This table gives calculated density, elastic constant C33 and transverse speed of sound for 17 crystals of three elements. The calculations used r2SCAN and were run in the unnamed plane-wave code.

```
crystal            density (g/cm³)  C33 (GPa)  transverse speed of sound (km/s)
CdHg4S5 (I-4m2)               6.89      68.86                               1.5
Nb3MoN4 (P-6m2)               8.52     651.53                               4.7
TiNiO3 (R-3)                  5.13     287.27                               4.2
Mn2ZnO6 (P-31m)               5.20     194.62                               3.4
TiNbC2 (P4/mmm)               6.38     645.48                               5.9
ZrNiP2 (P4/nmm)               6.08     259.35                               3.7
TiTaGe2 (R-3m)                8.85     181.91                               2.6
ScAlO3 (R-3)                  3.97     348.96                               5.2
TiAgIr2 (P4/mmm)             15.07     335.97                               2.7
Mg2Cd3Se5 (I-4m2)             4.67      61.19                               1.9
Zr2RuB (P6_3/mmc)             7.42     272.61                               2.4
ThBiTe (P4/nmm)               9.98     122.33                               1.7
NaMgP (P4/nmm)                2.04      76.24                               3.5
MgHfN2 (P3m1)                 7.71     375.84                               3.1
GaAlN2 (P3m1)                 4.75     404.78                               5.1
ZrHfSe4 (I-4m2)               6.05      39.25                               2.3
GaInO3 (P6_3/mmc)             6.71     297.42                               3.5
```

Across the table, the elastic constant C33 is usually higher where the transverse speed of sound is higher. The tendency does not hold for NaMgP and Zr2RuB: NaMgP has the higher transverse speed of sound of the two, 3.5 km/s against 2.4 km/s, but its elastic constant C33, 76.24 GPa, is lower than that of Zr2RuB, 272.61 GPa.